## Crystals of space group Pmmm: density and mean nearest-neighbour distance

Using VASP with PBE, the density and mean nearest-neighbour distance were calculated for 13 crystals of space group Pmmm. The table shows the results. Not all of these crystals are necessarily possible to make, and some exist only on paper. Calculations like these cannot settle that question.

\begin{tabular}{lrr}
\hline
crystal & density (g/cm³) & mean nearest-neighbour distance (Å) \\
\hline
NiCu3 & 8.89 & 2.5274 \\
ZrTiH2 & 5.06 & 1.9270 \\
HfVN2 & 10.05 & 2.1890 \\
Hf4Ti2SiGeO16 & 7.19 & 1.9311 \\
SiGePb2O8 & 7.63 & 1.9208 \\
Ta2ZnPb & 13.80 & 2.8351 \\
Na3Cu3AsN & 2.68 & 2.2444 \\
AlCuAgPt & 11.03 & 2.6654 \\
CaFeO2 & 4.42 & 2.2740 \\
HfPdWSi & 12.81 & 2.7358 \\
HfTiSiGe & 8.02 & 2.7023 \\
MgZnSn2O4 & 5.82 & 2.1747 \\
TiTaSiGe & 8.58 & 2.6018 \\
\hline
\end{tabular}

Of all the crystals listed, Ta2ZnPb has the largest mean nearest-neighbour distance (2.8351 Å) and SiGePb2O8 the smallest (1.9208 Å). On the whole, the density is higher where the mean nearest-neighbour distance is larger. Na3Cu3AsN goes against this tendency. Its mean nearest-neighbour distance is larger than that of SiGePb2O8 (2.2444 Å against 1.9208 Å), yet its density, 2.68 g/cm³, is lower than the 7.63 g/cm³ of SiGePb2O8. Take HfPdWSi (mean nearest-neighbour distance 2.7358 Å, density 12.81 g/cm³) and HfTiSiGe (mean nearest-neighbour distance 2.7023 Å, density 8.02 g/cm³): nearly the same mean nearest-neighbour distance, but clearly different density.